Data on films that contain oxygen: electron affinity and ionisation energy

The table lists the electron affinity and ionisation energy of 15 films that contain oxygen, calculated with r2SCAN in VASP.

```
crystal          crystal structure    film  electron affinity (eV)  ionisation energy (eV)
PbO2(110)                   rutile  10.6 Å                    7.24                     7.5
TiSiO4(010)                   Cmmm  12.6 Å                    6.48                     8.0
PdAs2O6(11-20)               P-31m   9.8 Å                    6.37                     6.8
Ge2SnO6(001)                  C2/c  10.6 Å                    5.71                     7.5
In2O3(001)                    C2/m  13.2 Å                    5.38                     6.7
Ag2O(111)                    Pn-3m  11.1 Å                    4.52                     5.1
ThTi2O6(010)                  C2/m   7.6 Å                    3.13                     6.7
Na3In2CoO6(010)               C2/m   9.4 Å                    2.96                     4.1
Al2O3(11-20)                   R3m  10.6 Å                    2.83                     7.0
KSbO3(10-11)                   R-3   4.5 Å                    2.79                     5.9
HfGeN2O(010)                    Cc  12.3 Å                    2.66                     5.0
KBrO3(11-20)                   R3m  14.8 Å                    2.28                     6.7
SrHfO3(100)                   Pnma  11.6 Å                    1.83                     6.0
RbSrCO3F(11-20)              P-6m2  13.2 Å                    1.26                     5.6
RbO(100)                      Immm  10.4 Å                    0.66                     2.1
```

Crystals with a higher ionisation energy mostly have a larger electron affinity as well. KBrO3(11-20) and Ag2O(111) go against this tendency. The ionisation energy of KBrO3(11-20) is higher (6.7 eV against 5.1 eV), yet its electron affinity is smaller: 2.28 eV against 4.52 eV. SrHfO3(100) and Na3In2CoO6(010) also break the tendency: SrHfO3(100) has the higher ionisation energy (6.0 eV against 4.1 eV), yet its electron affinity is smaller (1.83 eV against 2.96 eV).